**Results for crystals that contain iron: volumes per atom**

Using VASP, the volumes per atom of 9 crystals that contain iron were calculated with PBE. The results are tabulated below. The mean atomic mass was obtained from the formula, not from the calculations.

| crystal | structure | mean atomic mass (u) | volume per atom (Å³) |
|---|---|---|---|
| Al4FeCo3 | P4/mmm | 43 | 11.6 |
| FeCl | Pmma | 46 | 20.3 |
| BiFeO3 | R3c | 63 | 12.5 |
| Fe2C3 | P-3m1 | 30 | 7.9 |
| Fe2Sb | Pn-3m | 78 | 32.6 |
| Fe3Os | Cu3Au type | 89 | 11.3 |
| Al3Fe | P4_2/mnm | 34 | 15.6 |
| AlFe4 | Pm-3m | 50 | 15.7 |
| FeGe | P2_13 | 64 | 12.7 |

The volume per atom ranges from 7.9 Å³ for Fe2C3 to 32.6 Å³ for Fe2Sb. No clear relation between the mean atomic mass and the volume per atom is seen in this table.